# Calculated band gap, ionisation energy and electron affinity of single layers

LDA calculations in PySCF give the band gap, ionisation energy and electron affinity of the 13 single layers listed here. Before these calculations, all structures had been relaxed with PBEsol.

```
crystal     band gap (eV)  ionisation energy (eV)  electron affinity (eV)
ZrHfS4              1.005                     6.7                    5.72
SnS2                1.486                     7.2                    5.71
GeSnBi4S8           0.537                     5.9                    5.41
ZrHfSe4             0.332                     5.7                    5.38
GeSnBi4Se8          0.432                     5.5                    5.06
SrBiS2F             0.703                     5.7                    4.96
PtSnSe4             0.867                     5.7                    4.82
NbReWMoS8           1.225                     5.8                    4.54
GeSnBi4Te8          0.622                     5.1                    4.46
WMo2S6              1.752                     6.1                    4.30
PtTe2               0.788                     4.9                    4.13
Ge2TeSe             0.507                     4.3                    3.80
PbS                 1.515                     4.7                    3.23
```

The ionisation energy ranges from 4.3 eV for Ge2TeSe to 7.2 eV for SnS2. As a rule, where the ionisation energy is higher, the electron affinity is larger too. Exceptions exist. For WMo2S6, the ionisation energy is 6.1 eV and the electron affinity 4.30 eV, for GeSnBi4Se8 they are 5.5 eV and 5.06 eV, so the ionisation energy of WMo2S6 is higher while its electron affinity is smaller. Averaged over the 3 crystals that contain tellurium, the ionisation energy is 4.8 eV, against 5.9 eV for the others.